## Net spin moment per atom and density of states near the Fermi level of crystals of space group P-6m2

This page collects 8 crystals of space group P-6m2 together with their net spin moment per atom and density of states near the Fermi level, which we calculated with PBEsol using VASP. The mean atomic mass is included for reference and is fixed by the formula, not by any calculation.

| crystal | net moment per atom (μB) | DOS within 0.2 eV of the Fermi level (states/eV per atom) | mean atomic mass (u) |
|---|---|---|---|
| Mn2FeCoGe2 | 0.93 | 0.73 | 61.7 |
| VCo2Ir2Ge | 0.20 | 0.91 | 104.3 |
| VTl2CS | 0.17 | 0.59 | 100.8 |
| NiAgRh6 | 0.46 | 1.64 | 98.0 |
| V3Mn3Sn2 | 0.45 | 0.91 | 69.4 |
| Fe6NiPt | 0.77 | 1.52 | 73.6 |
| Al2Co3Ni3 | 0.56 | 1.22 | 50.9 |
| La2CoP2Se | 0.50 | 0.97 | 79.6 |

Crystals with a higher mean atomic mass mostly have a smaller net spin moment per atom, although the trend is not strict. La2CoP2Se and V3Mn3Sn2 break the pattern: La2CoP2Se has the higher mean atomic mass of the two (79.6 u versus 69.4 u), and still its net spin moment per atom (0.50 μB) is larger than that of V3Mn3Sn2 (0.45 μB). Looking at the net spin moment per atom, the values span from 0.17 μB for VTl2CS to 0.93 μB for Mn2FeCoGe2.